This section reports formation energies of 15 crystals of space group I4/mmm, computed with PBEsol in GPAW. Mean atomic masses in the table are derived from the formulae, not from the calculations.

| crystal | formation energy (eV/atom) | mean atomic mass (u) |
|---|---|---|
| K2SnF4 | −2.45 | 39.0 |
| ScNbSi4 | −0.25 | 41.7 |
| HfV2CN2 | −0.96 | 53.4 |
| Ga2Cu2SeS3 | −0.33 | 55.2 |
| Ti2CdSi | −0.31 | 59.1 |
| CaCu2Ge2 | −0.42 | 62.5 |
| ZrFe2Ge2 | −0.42 | 69.6 |
| BaSn2P2 | −0.29 | 87.3 |
| ZrTa7C8 | −0.71 | 90.9 |
| ZnIr2B2 | −0.32 | 94.3 |
| BaRh2As2 | −0.81 | 98.6 |
| YAg2 | −0.36 | 101.5 |
| WGe2 | −0.04 | 109.7 |
| Cs2SnI4Br2 | −1.24 | 116.9 |
| TlCu2Te2 | −0.13 | 117.3 |

In this table the formation energy is highest for WGe2 and lowest for K2SnF4, with values of −0.04 eV/atom and −2.45 eV/atom. No clear dependence of the formation energy on the mean atomic mass can be read from the table. The mean atomic mass of Cs2SnI4Br2 (116.9 u) is close to that of TlCu2Te2 (117.3 u), while their formation energies differ markedly: −1.24 eV/atom against −0.13 eV/atom. Averaged over the 3 crystals that contain tin, the formation energy is −1.33 eV/atom, against −0.42 eV/atom for the remaining crystals.